Results: minimum direct gaps of crystals of two elements

In the table, 6 crystals of two elements are listed together with their minimum direct gaps, obtained from HSE06 calculations performed in the unnamed plane-wave code. The crystal structures used here had previously been relaxed with r2SCAN+D3(BJ). Mean atomic masses were derived from the formulas and are not outputs of the calculations.

```
crystal	structure	mean atomic mass (u)	minimum direct gap (eV)
NbF5	I4/m	31.3	6.5
NbCl5	I4/m	45.0	2.8
NbBr5	I4/m	82.1	2.0
PtS2	CdI2 type	86.4	1.6
InTe	P6_3/mmc	121.2	1.1
BiI	C2/m	167.9	1.2
```

When the crystals are compared in pairs, the one with the higher mean atomic mass usually has the smaller minimum direct gap. This does not hold for BiI compared with InTe. With a higher mean atomic mass, 167.9 u versus 121.2 u, BiI nonetheless has a larger minimum direct gap, 1.2 eV versus 1.1 eV. The smallest minimum direct gap was calculated for InTe, 1.1 eV, whereas NbF5 reaches the largest minimum direct gap in the set, 6.5 eV. In NbF5 6.5 eV, NbCl5 2.8 eV, NbBr5 2.0 eV, where one element is exchanged for successive members of the same group, the minimum direct gap drops from each compound to the next. Separating the 3 crystals that contain niobium from the others gives mean minimum direct gaps of 3.8 eV and 1.3 eV, respectively.